# Computed maximum atomic spin moments for a set of crystals that contain nitrogen

We start with 9 crystals that contain nitrogen. Their maximum atomic spin moments were calculated with AM05 in VASP 6.6.1, and the table shows the results. Before these calculations, the structures had been relaxed with another method, PBEsol. The mean atomic mass in the table is not a calculated result. It follows directly from the chemical formula.

| crystal | structure | max. spin moment of an atom (μB) | mean atomic mass (u) |
|---|---|---|---|
| MnCN2 | P-6m2 | 4.3 | 24 |
| FeCN2 | P-6m2 | 3.3 | 24 |
| NbCrN2 | Fd-3m | 2.2 | 43 |
| Mn9Cu3CN2 | P-3m1 | 2.0 | 48 |
| Nb2CrCN2 | Immm | 2.0 | 46 |
| Mn2Co2N | P4/mmm | 1.9 | 48 |
| TaCrN2 | Cm | 1.8 | 65 |
| TiMo3C2N2 | P3m1 | 0.1 | 48 |
| VW3N4 | P3m1 | 0.0 | 82 |

MnCN2 stands out with the largest maximum atomic spin moment in the table (4.3 μB), while the smallest maximum atomic spin moment belongs to VW3N4 (0.0 μB). The maximum atomic spin moment runs against the mean atomic mass here. In most pairs of crystals, the one with the higher mean atomic mass has the smaller maximum atomic spin moment. One exception is worth pointing out: TaCrN2 has a higher mean atomic mass than TiMo3C2N2 (65 u against 48 u), but its maximum atomic spin moment is larger, 1.8 μB compared with 0.1 μB.